**Calculated outward shift of the neighbours, density of states near the Fermi level and maximum shift of a host atom of zirconium vacancies**

Using the unnamed code with r2SCAN, the outward shift of the neighbours, density of states near the Fermi level and maximum shift of a host atom were computed for 6 zirconium vacancies. The table below summarises the results.

```
crystal     crystal structure                                                                               defect  mean outward shift of neighbours (Å)  DOS within 0.4 eV of the Fermi level (states/eV per atom)  max. shift of a host atom (Å)
Zr4CN3                 P4/mmm  Zr vacancy (site 2 of 3), +2.4% biaxial strain in the (001) plane, cell of 31 atoms                                  0.10                                                      0.252                          0.115
Zr2TaNb5N5               Pmm2                                           Zr vacancy (5-fold site), cell of 25 atoms                                  0.01                                                      0.519                          0.127
ZrHfN                  Pmn2_1                                                         Zr vacancy, cell of 23 atoms                                  0.06                                                      0.511                          0.129
Zr3Ag              Cu3Au type                                           Zr vacancy (site 2 of 2), cell of 31 atoms                                 −0.07                                                      1.256                          0.135
Zr5TaGe4                 P4/m                                           Zr vacancy (4-fold site), cell of 29 atoms                                 −0.03                                                      0.542                          0.168
Zr2TaGe2               P4/mbm                                                         Zr vacancy, cell of 39 atoms                                 −0.09                                                      0.496                          0.199
```

No crystal in the table exceeded the Zr vacancy in Zr2TaGe2 in maximum shift of a host atom (0.199 Å), and none fell below the Zr vacancy in Zr4CN3 (0.115 Å). On the whole, where the maximum shift of a host atom was larger, the outward shift of the neighbours was smaller. This tendency did not hold for the Zr vacancy in ZrHfN and the Zr vacancy in Zr2TaNb5N5. Although the Zr vacancy in ZrHfN had the larger maximum shift of a host atom (0.129 Å against 0.127 Å), its outward shift of the neighbours of 0.06 Å was larger than the 0.01 Å of the Zr vacancy in Zr2TaNb5N5. Splitting the table gave a mean maximum shift of a host atom of 0.124 Å for the 3 crystals that contain nitrogen and of 0.167 Å for the others.